Calculations with mBJ in VASP 6.6.1 gave minimum direct gaps for 16 crystals that contain germanium, as tabulated below. Geometries come from an earlier relaxation with PBE. The mean atomic mass needs no calculation. It is fixed by the formula.

| crystal | structure | mean atomic mass (u) | minimum direct gap (eV) |
|---|---|---|---|
| GeO2 | C222_1 | 34.88 | 5.588 |
| Ti2GeO6 | C2 | 29.37 | 4.651 |
| Si6GeC7 | R3m | 23.23 | 4.024 |
| TiCd2GeO6 | R3 | 44.13 | 3.918 |
| Mg4SiGe2SnN8 | P1 | 31.33 | 3.740 |
| SiGe3O8 | C2/m | 31.16 | 3.619 |
| HfSi2Ge3N8 | Pm | 40.33 | 3.455 |
| Si3Ge | R3m | 39.22 | 1.665 |
| Ti2Pt2SiGe | P-4m2 | 97.77 | 1.059 |
| Si10GeSn | Cm | 39.35 | 1.018 |
| Si5Ge3 | P3m1 | 44.79 | 0.927 |
| Ge2TeSe | R-3m | 87.96 | 0.469 |
| GeSnO3 | Cm | 47.87 | 0.293 |
| GeBi2Te3S | Imm2 | 129.35 | 0.239 |
| Si3Ge2C3 | Cmm2 | 33.19 | 0.166 |
| GeSnS2 | R-3m | 63.86 | 0.158 |

Minimum direct gap generally runs against mean atomic mass: crystals whose mean atomic mass is higher mostly have a smaller minimum direct gap. The tendency does not hold for Ti2Pt2SiGe and Si3Ge2C3. With mean atomic mass values of 97.77 u and 33.19 u, the minimum direct gap of Ti2Pt2SiGe is larger: 1.059 eV against 0.166 eV. GeO2 has the largest minimum direct gap, 5.588 eV, and GeSnS2 the smallest, 0.158 eV. The mean atomic mass of TiCd2GeO6 is 44.13 u, close to 44.79 u for Si5Ge3. Their minimum direct gap values, 3.918 eV and 0.927 eV, are clearly apart. Mean minimum direct gap is 3.614 eV for the 5 crystals that contain oxygen and 1.538 eV for the rest.